## Computed Young's modulus, formation energy and elastic constant C12, crystals that contain magnesium

For 8 crystals that contain magnesium, the Young's modulus, formation energy and elastic constant C12 below were calculated with PBEsol in the unnamed plane-wave code.

```
crystal              Young's modulus (GPa)  formation energy (eV/atom)  C12 (GPa)
Mg2C (antifluorite)                 192.06                       0.243       -0.1
MgSnAsP (R3m)                        53.49                      -0.250       43.6
MgZnTe2 (R3m)                        42.75                      -0.595       29.8
MgTaPt2 (P4/mmm)                    245.94                      -0.753       79.5
Mg2TaPt3 (P4/mmm)                   215.16                      -0.763       77.8
MgZn2Cd3O6 (P31m)                    71.94                      -1.396       89.5
MgZnSi2O6 (R3)                      259.22                      -2.542      152.6
MgHfAl2O6 (R3)                      259.87                      -3.109      163.4
```

The highest formation energy belongs to Mg2C, at 0.243 eV/atom, and the lowest formation energy to MgHfAl2O6, at -3.109 eV/atom. Crystals with a higher formation energy mostly have a lower elastic constant C12. MgSnAsP and MgZnTe2 go against it. Although the formation energy of MgSnAsP (-0.250 eV/atom) is higher than that of MgZnTe2 (-0.595 eV/atom), its elastic constant C12 (43.6 GPa) is higher than the 29.8 GPa of MgZnTe2. The mean formation energy is -2.349 eV/atom among the 3 crystals that contain oxygen and -0.424 eV/atom among the rest.

Some of these crystals exist only on paper, and calculations like these do not show which can be made.